The change in volume per atom, substitution energy and distance to the site's neighbours of indium-doped crystals

For each of 9 indium-doped crystals, the table gives the change in volume per atom, substitution energy and distance to the site's neighbours, computed with PET-MAD-S 1.6 using the UPET 0.3.1 code.

| crystal | crystal structure | defect | change in volume (%) | substitution energy (eV) | mean distance to neighbours (Å) |
|---|---|---|---|---|---|
| Cd2Hg2SeS3 | R3m | In-doped, cell of 32 atoms | -0.118 | -1.1 | 2.5454 |
| ZnHgSeS | Pmm2 | In-doped, cell of 32 atoms | 0.107 | -0.9 | 2.5557 |
| Li2CdAu | Heusler | In-doped, cell of 32 atoms | 0.274 | -0.1 | 2.7607 |
| Au | bcc | In-doped, cell of 32 atoms | 0.367 | -0.5 | 2.8557 |
| Al3Ru2 | I4/mmm | In-doped, cell of 45 atoms | 1.192 | 1.8 | 2.8270 |
| ZnCu2GeSe4 | I-42m | In-doped, cell of 32 atoms | 1.951 | 0.6 | 2.6253 |
| Cu2HgSiSe4 | I-4 | In-doped, cell of 32 atoms | 2.088 | -0.4 | 2.5862 |
| NiSi2 | fluorite | In-doped, cell of 24 atoms | 3.405 | 1.0 | 2.4560 |
| GeO2 | P4_2/mnm | In-doped, cell of 24 atoms | 5.474 | 2.7 | 2.0729 |

- No crystal in the table has a substitution energy above that of In-doped GeO2, which comes to 2.7 eV, and none falls below that of In-doped Cd2Hg2SeS3, at -1.1 eV.
- Where the substitution energy is higher, the change in volume per atom is usually larger as well.
- The trend is not without exceptions. The substitution energy of In-doped Al3Ru2 is higher than that of In-doped Cu2HgSiSe4, 1.8 eV compared with -0.4 eV, but the change in volume per atom of In-doped Al3Ru2 is smaller: 1.192 % against 2.088 %.
- A mean substitution energy of -0.8 eV for the 3 crystals that contain mercury compares with 0.9 eV for all the others.

The defects are taken to be neutral, and the energies count atoms as exchanged with the elements in their pure form.